# Calculated minimum direct gaps for a set of crystals that contain titanium

Here are the calculated minimum direct gaps for 12 crystals that contain titanium, obtained with LDA in SIESTA 5.4.2. The crystal structures had been relaxed with r2SCAN before these calculations. The mean atomic masses are taken from the formulas and were not calculated.

```json
[
  {"crystal": "Ba2ZrTiO6 (P4/mmm)", "minimum direct gap (eV)": 2.0, "mean atomic mass (u)": 51},
  {"crystal": "TiS2 (Pca2_1)", "minimum direct gap (eV)": 0.4, "mean atomic mass (u)": 37},
  {"crystal": "TiSi3C4 (Amm2)", "minimum direct gap (eV)": 1.6, "mean atomic mass (u)": 23},
  {"crystal": "Sr2Ti3PbO9 (P4/mmm)", "minimum direct gap (eV)": 2.1, "mean atomic mass (u)": 45},
  {"crystal": "HfTi3O8 (I4/mmm)", "minimum direct gap (eV)": 1.2, "mean atomic mass (u)": 38},
  {"crystal": "Ti3GeO8 (P312)", "minimum direct gap (eV)": 3.5, "mean atomic mass (u)": 29},
  {"crystal": "TiSiO4 (I-4m2)", "minimum direct gap (eV)": 2.3, "mean atomic mass (u)": 23},
  {"crystal": "HfTi3O8 (Cm)", "minimum direct gap (eV)": 2.5, "mean atomic mass (u)": 38},
  {"crystal": "TiGeO4 (I-4m2)", "minimum direct gap (eV)": 2.5, "mean atomic mass (u)": 31},
  {"crystal": "ZrHfTi2O8 (P2)", "minimum direct gap (eV)": 2.7, "mean atomic mass (u)": 41},
  {"crystal": "HfTi7O16 (P1)", "minimum direct gap (eV)": 2.3, "mean atomic mass (u)": 32},
  {"crystal": "Zr3TiO8 (Pmm2)", "minimum direct gap (eV)": 2.8, "mean atomic mass (u)": 37}
]
```

Sorting by minimum direct gap does not sort the mean atomic mass in any recognizable way. The minimum direct gap ranges from 0.4 eV for TiS2 to 3.5 eV for Ti3GeO8.